Calculations with PBE+SOC in SIESTA 5.4.2 supplied the densities of states near the Fermi level shown here for 10 crystals of two elements. Structures used here were relaxed beforehand with PBE. Mean atomic mass is not a calculated result but follows from the chemical formula.

```
crystal             DOS within 0.2 eV of the Fermi level (states/eV per atom)  mean atomic mass (u)
MgIn3 (Cu3Au type)                                                      0.395                    92
Ge5Sn3 (P3m1)                                                           0.050                    90
Al2Sn (Immm)                                                            0.447                    58
Ag2Cl3 (R-3c)                                                           1.143                    64
MgPd3 (Cu3Au type)                                                      0.930                    86
Ge5C3 (P3m1)                                                            0.265                    50
Ag2Br3 (R-3c)                                                           1.124                    91
GeSn (R-3m)                                                             0.043                    96
Ag2I3 (R-3c)                                                            1.067                   119
MgAg3 (Cu3Au type)                                                      0.290                    87
```

Among all entries, Ag2Cl3 shows the highest density of states near the Fermi level (1.143 states/eV per atom) and GeSn the lowest (0.043 states/eV per atom). Comparing mean atomic mass with density of states near the Fermi level across the entries reveals no clear pattern.